Crystals that contain nitrogen: density of states near the Fermi level and Fermi velocity

This table covers 7 crystals that contain nitrogen. Its columns give the density of states near the Fermi level and Fermi velocity. The numbers come from PBE calculations run in Elk 10.4.9. Keep in mind how the structures were prepared. They were relaxed earlier with LDA. The column with the mean atomic mass needs no calculation. You can get it from the formula alone.

| crystal | structure | DOS within 0.2 eV of the Fermi level (states/eV per atom) | mean atomic mass (u) | mean Fermi velocity (×10⁵ m/s) |
|---|---|---|---|---|
| HfN | rock salt | 0.294 | 96 | 11.2 |
| ZrN | rock salt | 0.310 | 53 | 10.7 |
| ZrTiN2 | R-3m | 0.379 | 42 | 6.9 |
| TiN | rock salt | 0.396 | 31 | 7.4 |
| WMoN2 | Pmm2 | 0.501 | 77 | 5.7 |
| NbN | zinc blende | 0.668 | 53 | 3.8 |
| CrN | rock salt | 1.045 | 33 | 2.7 |

There is a tendency in the table. Crystals with a higher density of states near the Fermi level generally show a lower Fermi velocity. It holds for most crystals, but not necessarily for all. Here is one exception. The density of states near the Fermi level of TiN is 0.396 states/eV per atom, and that of ZrTiN2 is 0.379 states/eV per atom. So TiN has the higher density of states near the Fermi level. But the Fermi velocity of TiN is higher: 7.4 ×10⁵ m/s, compared with 6.9 ×10⁵ m/s for ZrTiN2.